This table collects calculated Young's modulus and minimum direct gap for 7 crystals that contain carbon. The calculations used r2SCAN and were carried out in VASP.

```
crystal,structure,Young's modulus (GPa),minimum direct gap (eV)
Al4SeCN2,I-42m,237.15,0.90
Al4CSN2,I-42m,248.89,1.41
Mg2C,antifluorite,207.25,1.98
YScC3N6,Cm,132.80,2.58
GeC,P3m1,377.33,3.50
SiC,wurtzite,469.18,4.49
Be2C,antifluorite,515.00,4.62
```

Ranked by minimum direct gap, the crystals largely follow the same ranking in Young's modulus, but the match is not exact. One exception is YScC3N6 compared with Al4SeCN2. Its minimum direct gap of 2.58 eV exceeds the 0.90 eV of Al4SeCN2, while its Young's modulus of 132.80 GPa is lower than the 237.15 GPa of Al4SeCN2.